### Sheets that contain selenium: ionisation energy, electron affinity and effective hole mass

Using VASP 6.6.1 and r2SCAN+rVV10, the ionisation energy, electron affinity and effective hole mass were calculated for 8 sheets that contain selenium. The results are tabulated below. All calculations start from structures relaxed with PBE+D3(BJ).

```
crystal            form  ionisation energy (eV)  electron affinity (eV)  hole mass (mₑ)
Al2SeS         3 layers                     5.9                    4.12           5.080
WMoSe4         4 layers                     5.1                    4.11           0.825
Sn2SeS3        3 layers                     6.7                    5.28           0.536
BiSbTe2Se  single layer                     5.3                    4.31           0.533
Ta2Se5         2 layers                     6.4                    5.49           0.513
Sb2TeSeS   single layer                     5.3                    4.41           0.349
Hf2SeS3        2 layers                     6.2                    5.16           0.239
Al2TeSe        2 layers                     5.6                    3.87           0.235
```

The ionisation energies range from 5.1 eV for WMoSe4 to 6.7 eV for Sn2SeS3. A larger electron affinity usually goes with a higher ionisation energy in this table. Sb2TeSeS and Al2SeS run counter to this tendency. Sb2TeSeS has the larger electron affinity of the two, 4.41 eV against 4.12 eV, but a lower ionisation energy, 5.3 eV against 5.9 eV. For the 3 entries that contain tellurium, the ionisation energy averages 5.4 eV. The corresponding mean for the other entries is 6.1 eV.